Listed are 17 films that contain aluminium together with their band gap and electron affinity. The values were calculated in GPAW 26.7.0 with PBE0@PBE. The calculations start from structures that had already been relaxed at the PBE level.

```
crystal              crystal structure                     film  band gap (eV)  electron affinity (eV)
AlPO4(001)                        P2_1                    4.5 Å            8.2                     1.9
TaAlO4(010)                       Pbcn                   11.4 Å            6.0                     2.7
NbAlO4(100)                       C2/m                   17.5 Å            5.9                     3.4
AlNO4(100)                         I-4                    6.9 Å            5.1                     3.6
AlBN2(11-20)                      P3m1                    7.1 Å            4.0                     2.2
AlAgSeS(010)                        Cc                   12.5 Å            3.4                     3.5
Al2CS(11-20)                       R3m                    6.9 Å            2.7                     3.1
Al2InSb3(11-20)                   P3m1                    4.5 Å            2.6                     3.1
AlGaIn2N4(11-20)                  P3m1                    8.4 Å            2.5                     4.0
Al2SeS(100)                     Pmn2_1                    9.4 Å            2.4                     3.5
Al4SbAs2P(11-20)                     –   8 Å, Sb at the surface            2.2                     3.6
AlGaInAs3(010)                    Imm2                   10.4 Å            2.1                     3.6
Al3Ga2As2P3(100)                  Imm2                    5.9 Å            1.7                     4.5
Al4GaAs2P3(100)                   Imm2                    5.9 Å            1.7                     4.6
Al5Ga5Sb4As6(11-20)                  –  10 Å, Sb at the surface            1.6                     3.7
Al5Sb2As3(110)                       –  10 Å, Sb at the surface            1.5                     4.0
InAlSb2(11-20)                     R3m                    6.8 Å            1.3                     4.1
```

Taken as a whole, the data suggest that a larger band gap is usually accompanied by a smaller electron affinity. The tendency does not hold for AlNO4(100) and Al2InSb3(11-20). With a band gap of 5.1 eV, AlNO4(100) exceeds Al2InSb3(11-20) (2.6 eV) in this respect, but its electron affinity of 3.6 eV is larger than that of Al2InSb3(11-20), which is 3.1 eV. AlGaIn2N4(11-20) and AlGaInAs3(010) likewise depart from the tendency: AlGaIn2N4(11-20) has the larger band gap (2.5 eV against 2.1 eV), but its electron affinity of 4.0 eV is larger than that of AlGaInAs3(010), which is 3.6 eV. Among the crystals listed, Al4GaAs2P3(100) has the largest electron affinity, at 4.6 eV, and AlPO4(001) the smallest, at 1.9 eV. Averaged over the 5 crystals that contain gallium, the electron affinity is 4.1 eV. For the others it is 3.2 eV.